### Mean nearest-neighbour distance, density of states near the Fermi level and density across a set of crystals that contain phosphorus

The entries of the following table give the mean nearest-neighbour distance, density of states near the Fermi level and density of 11 crystals that contain phosphorus, as computed with PBEsol in VASP 6.6.1. Of the quantities in the table, the mean atomic mass is the one that follows from the formula rather than from a calculation.

```
crystal     structure  mean nearest-neighbour distance (Å)  DOS within 0.2 eV of the Fermi level (states/eV per atom)  mean atomic mass (u)  density (g/cm³)
TiPtSiP        P4/nmm                                 2.57                                                      0.473                  75.5             8.61
Zr2AuPO6       P4/mmm                                 2.17                                                      0.317                  50.6             6.47
LaNiPS         P4/nmm                                 2.56                                                      0.671                  65.2             5.98
Mn2PI            P3m1                                 2.40                                                      0.858                  66.9             4.89
Zn3AsP           Cmme                                 2.45                                                      0.181                  60.4             5.34
Ga3Bi2P          Imm2                                 2.49                                                      0.075                 109.7             6.69
Ti3P2S3         P-62m                                 2.42                                                      0.323                  37.7             3.86
Cd3Ag3AsP2        P-6                                 2.67                                                      0.323                  88.6             7.91
CaRu2P2        I4/mmm                                 2.48                                                      0.287                  60.8             6.45
AuBiPI            R3m                                 2.78                                                      0.141                 141.0             8.43
Nb6AlP           Pm-3                                 2.58                                                      1.097                  76.9             7.84
```

The two ends of the range in mean nearest-neighbour distance are marked by AuBiPI, with 2.78 Å, and by Zr2AuPO6, with 2.17 Å. In these crystals, a larger mean nearest-neighbour distance generally goes along with a higher mean atomic mass. The trend does not hold for every pair. For TiPtSiP the mean nearest-neighbour distance is 2.57 Å, larger than the 2.49 Å of Ga3Bi2P, but the mean atomic mass of TiPtSiP is 75.5 u, which is lower than the 109.7 u found for Ga3Bi2P. For Ga3Bi2P and CaRu2P2, the mean nearest-neighbour distance takes almost the same value (2.49 Å and 2.48 Å), whereas the mean atomic mass clearly does not (109.7 u and 60.8 u).